Density, formation energy and mean nearest-neighbour distance in crystals of three elements

Below are 13 crystals of three elements. For each, the density, formation energy and mean nearest-neighbour distance are given. The values come from PBEsol calculations in VASP 6.6.1.

| crystal | density (g/cm³) | formation energy (eV/atom) | mean nearest-neighbour distance (Å) |
|---|---|---|---|
| Hf5TaN6 (P2/m) | 14.3 | -1.84 | 2.2261 |
| TaNbBi2 (Pc) | 12.9 | 0.38 | 2.8469 |
| Hf2NbC3 (I4/mmm) | 11.4 | -0.91 | 2.2473 |
| HfMo5N6 (P-6m2) | 10.2 | -0.60 | 2.1456 |
| LaZnNi2 (P6_3/mmc) | 8.5 | -0.35 | 2.6020 |
| Pb4Te3S (Pm-3m) | 8.1 | -0.36 | 3.1642 |
| NdCuO3 (cubic perovskite) | 7.9 | -1.97 | 2.0423 |
| Ti3Mo2N5 (I4/mmm) | 7.1 | -1.30 | 2.1073 |
| AlIn3Se4 (I-42m) | 5.6 | -0.52 | 2.6547 |
| InB3As4 (P-43m) | 5.5 | 0.28 | 2.1967 |
| ZrAl8Co4 (I4/mmm) | 5.1 | -0.53 | 2.5057 |
| Zn5PbS6 (P3m1) | 4.8 | -0.69 | 2.3584 |
| CaTeO4 (P6_222) | 3.5 | -1.69 | 1.9189 |

Of all entries, TaNbBi2 has the highest formation energy: 0.38 eV/atom. At the other end is NdCuO3, with -1.97 eV/atom. In most cases a higher formation energy goes with a larger mean nearest-neighbour distance. This is a tendency, not a law. Compare InB3As4 and ZrAl8Co4. The formation energy of InB3As4 is higher: 0.28 eV/atom against -0.53 eV/atom. But its mean nearest-neighbour distance is smaller: 2.1967 Å against 2.5057 Å. HfMo5N6 and Hf5TaN6 form a further exception. With -0.60 eV/atom, HfMo5N6 has a higher formation energy than Hf5TaN6 with -1.84 eV/atom. But the mean nearest-neighbour distance of HfMo5N6 is smaller: 2.1456 Å for HfMo5N6, 2.2261 Å for Hf5TaN6.